Crystals of two elements: maximum zone-centre phonon frequency without LO shift, minimum optical phonon frequency, volume per atom and formation energy

The following 8 crystals of two elements were calculated with MACE-MPA-0, using MACE. For each crystal the table shows the maximum zone-centre phonon frequency without LO shift, minimum optical phonon frequency, volume per atom and formation energy.

| crystal | structure | max. phonon at Γ, no LO shift (cm⁻¹) | min. optical phonon at Γ (cm⁻¹) | volume per atom (Å³) | formation energy (eV/atom) |
|---|---|---|---|---|---|
| AlFe3 | Fm-3m | 330 | 192.80 | 12.06 | -0.20 |
| NbAu | P4/nmm | 202 | 43.56 | 18.27 | -0.07 |
| SiGe5 | P3m1 | 346 | 64.59 | 22.79 | 0.01 |
| MoPb2 | P6_422 | 130 | 41.12 | 22.56 | 0.75 |
| CoPd5 | C2/m | 215 | 73.52 | 14.88 | 0.02 |
| Re2Si | P6_3/mmc | 298 | -121.68 | 13.90 | 0.13 |
| NbO2 | rutile | 534 | 98.80 | 12.23 | -2.59 |
| NbSi | Cmmm | 331 | -101.52 | 15.81 | -0.32 |

- Of all the crystals listed, MoPb2 has the highest formation energy, at 0.75 eV/atom. The lowest value belongs to NbO2, at -2.59 eV/atom.
- Crystals with a higher formation energy mostly have a lower maximum zone-centre phonon frequency without LO shift, though this is a tendency and not a strict rule.
- Compare SiGe5 with AlFe3. Although SiGe5 has the higher formation energy (0.01 eV/atom versus -0.20 eV/atom), its maximum zone-centre phonon frequency without LO shift of 346 cm⁻¹ is higher than the 330 cm⁻¹ of AlFe3.
- The same kind of deviation appears when Re2Si is compared with NbAu. The formation energy is higher for Re2Si than for NbAu, at 0.13 eV/atom and -0.07 eV/atom respectively, whereas the maximum zone-centre phonon frequency without LO shift is higher for Re2Si than for NbAu, at 298 cm⁻¹ against 202 cm⁻¹.

A word on the phonon frequencies listed here: by convention a negative value stands for an imaginary frequency, and any such value shows that the structure is unstable in this form.